This record gives calculated ionisation energy, electron affinity and minimum direct gap for 8 films that contain gallium. The calculations were run in SIESTA with PBE.

\begin{tabular}{lrrrrr}
\hline
crystal & crystal structure & film & ionisation energy (eV) & electron affinity (eV) & minimum direct gap (eV) \\
\hline
Al2Ga2PN3(110) & Fmm2 & 9.5 Å & 4.368 & 3.437 & 1.0 \\
Al3GaSb4(11-20) & R3m & 11.0 Å & 4.602 & 4.000 & 0.9 \\
AlGa5As6(010) & Cm & 18.3 Å & 4.870 & 3.953 & 0.9 \\
GaIn4As5(100) & Imm2 & 6.5 Å & 4.887 & 4.306 & 0.8 \\
GaCuSeS(11-20) & P3m1 & 7.9 Å & 4.933 & 4.326 & 0.6 \\
GaCuS2(110) & I-42d & 5.7 Å & 5.549 & 4.430 & 1.4 \\
InGaZnO4(11-20) & R3m & 6.7 Å & 6.222 & 4.628 & 1.7 \\
AlGaS3(001) & C2/m & 20.6 Å & 6.276 & 4.970 & 1.5 \\
\hline
\end{tabular}

The ionisation energy was highest for AlGaS3(001) (6.276 eV) and lowest for Al2Ga2PN3(110) (4.368 eV). A higher ionisation energy mostly went together with a larger electron affinity. The trend did not hold for AlGa5As6(010) compared with Al3GaSb4(11-20). Although AlGa5As6(010) had the higher ionisation energy (4.870 eV versus 4.602 eV), its electron affinity (3.953 eV) was smaller than that of Al3GaSb4(11-20) (4.000 eV).